Band gap, volume per atom, refractive index and static permittivity, crystals that contain sulfur

Entries: 6 crystals that contain sulfur. For each, band gap, volume per atom, refractive index and static permittivity as calculated with PBE (Quantum ESPRESSO).

```
crystal            band gap (eV)  volume per atom (Å³)  long-wavelength refractive index  static relative permittivity
Li4SO (P4/mmm)             2.784                  11.7                             1.893                            14
ZnS (wurtzite)             2.080                  20.2                             2.422                             9
Cs2Na2TeS (P4mm)           2.038                  36.2                             2.035                            11
B2TeS2 (I4_1md)            1.777                  17.1                             2.890                             9
TaCu3Se2S2 (Cmm2)          1.699                  22.3                             2.564                             7
CdZnS2 (Pmn2_1)            1.383                  22.9                             2.462                            10
```

The largest band gap belongs to Li4SO (2.784 eV) and the smallest to CdZnS2 (1.383 eV). Crystals with a larger band gap mostly have a lower refractive index. B2TeS2 and CdZnS2 go against the trend. Band gap: 1.777 eV and 1.383 eV. Refractive index: 2.890 and 2.462, so the refractive index of B2TeS2 is higher. With PBE, volumes usually come out a little large and densities a little low compared with measurement.